The following table contains calculated band gaps for 9 crystals that contain lanthanum. The calculations used SCAN as implemented in GPAW. Structural relaxation preceded these calculations and was performed with PBEsol. Values of the mean atomic mass were not calculated but follow from the composition stated in the formula.

<table>
<tr><th>crystal</th><th>structure</th><th>band gap (eV)</th><th>mean atomic mass (u)</th></tr>
<tr><td>SrLa</td><td>WC type</td><td>0.00</td><td>113</td></tr>
<tr><td>NaLaZn2Cd2P4</td><td>Pm</td><td>1.02</td><td>64</td></tr>
<tr><td>LaTaO4</td><td>P-4m2</td><td>2.35</td><td>64</td></tr>
<tr><td>LaCuO2</td><td>R-3m</td><td>2.79</td><td>59</td></tr>
<tr><td>LaYO3</td><td>P-3m1</td><td>4.15</td><td>55</td></tr>
<tr><td>LaGaO3</td><td>cubic perovskite</td><td>3.89</td><td>51</td></tr>
<tr><td>LaAl2BiO6</td><td>R32</td><td>2.91</td><td>50</td></tr>
<tr><td>La4Ti3O12</td><td>R-3</td><td>3.44</td><td>47</td></tr>
<tr><td>LaAlO3</td><td>P3m1</td><td>2.99</td><td>43</td></tr>
</table>

Where the mean atomic mass is higher, the band gap is mostly smaller. LaYO3 and LaAlO3 are one exception. LaYO3 has the higher mean atomic mass of the two, 55 u compared with 43 u, while its band gap, 4.15 eV, is larger than that of LaAlO3, 2.99 eV. The band gap ranges from 0.00 eV for SrLa to 4.15 eV for LaYO3.